All 7 crystals that contain beryllium in the table were calculated in UPET with PET-OMat-S+D3(BJ), and the elastic constant C33 and Poisson's ratio given are the resulting values.

```json
[
  {"crystal": "Be2PI", "structure": "P3m1", "C33 (GPa)": 46.8, "Poisson's ratio": 0.294},
  {"crystal": "ZnBeTeSe", "structure": "P3m1", "C33 (GPa)": 136.9, "Poisson's ratio": 0.281},
  {"crystal": "Zn2BeSeS2", "structure": "P3m1", "C33 (GPa)": 156.7, "Poisson's ratio": 0.291},
  {"crystal": "Zn2BeS3", "structure": "R3m", "C33 (GPa)": 171.5, "Poisson's ratio": 0.292},
  {"crystal": "Be2BiI", "structure": "P3m1", "C33 (GPa)": 33.9, "Poisson's ratio": 0.254},
  {"crystal": "Be2AsI", "structure": "P3m1", "C33 (GPa)": 32.1, "Poisson's ratio": 0.280},
  {"crystal": "Be2SbI", "structure": "P3m1", "C33 (GPa)": 33.8, "Poisson's ratio": 0.229}
]
```

In this set, Be2SbI has the lowest Poisson's ratio, at 0.229, and Be2PI the highest Poisson's ratio, at 0.294. There is a general tendency here: where the Poisson's ratio is higher, the elastic constant C33 is usually higher as well. Comparing Be2PI and Zn2BeSeS2 shows an exception. The Poisson's ratio is higher for Be2PI (0.294) than for Zn2BeSeS2 (0.291). The elastic constant C33, however, is lower for Be2PI (46.8 GPa) than for Zn2BeSeS2 (156.7 GPa). The series Be2PI 0.294, Be2AsI 0.280, Be2SbI 0.229, Be2BiI 0.254 changes a single element down a group, but the Poisson's ratio does not move in one direction along it. Be2PI and Zn2BeS3 have almost the same Poisson's ratio (0.294 and 0.292), but their elastic constant C33 differs clearly: 46.8 GPa against 171.5 GPa.